Surface energy relative to the bulk and H2, electron affinity, ionisation energy and band gap of films with (110) faces that contain silicon

For 6 films with (110) faces that contain silicon, the surface energy relative to the bulk and H2, electron affinity, ionisation energy and band gap were calculated with PBE in GPAW 26.7.0 and are given in the table.

| crystal | crystal structure | film | surface energy against bulk and H2 (J/m²) | electron affinity (eV) | ionisation energy (eV) | band gap (eV) |
|---|---|---|---|---|---|---|
| SiGe2Sn(110) | I-42d | 8.4 Å, H-capped | 0.338 | 3.6 | 4.59 | 1.017 |
| Si(110) | diamond | 7.7 Å, H-capped | 0.140 | 3.5 | 4.78 | 1.238 |
| SiGe(110) | zinc blende | 11.9 Å, H-capped | 0.230 | 3.5 | 4.51 | 1.022 |
| SiSn(110) | zinc blende | 8.6 Å, H-capped | 0.283 | 3.5 | 4.62 | 1.156 |
| SiC(110) | zinc blende | 10.8 Å, H-capped | -0.093 | 3.3 | 5.07 | 1.812 |
| Si2Sn(110) | Imma | 3.9 Å, H-capped | 0.191 | 2.8 | 5.75 | 2.990 |

The highest surface energy relative to the bulk and H2 in the table belongs to SiGe2Sn(110) (0.338 J/m²), the lowest to SiC(110) (-0.093 J/m²). On the whole, as surface energy relative to the bulk and H2 rises, band gap falls, with some departures.

SiSn(110) and SiGe(110) do not fit. The surface energy relative to the bulk and H2 is higher for SiSn(110) (0.283 J/m² against 0.230 J/m²), while the band gap of SiSn(110) is larger (1.156 eV against 1.022 eV). Averaged over the 3 crystals that contain tin, the surface energy relative to the bulk and H2 is 0.271 J/m². For the remaining crystals it is 0.092 J/m².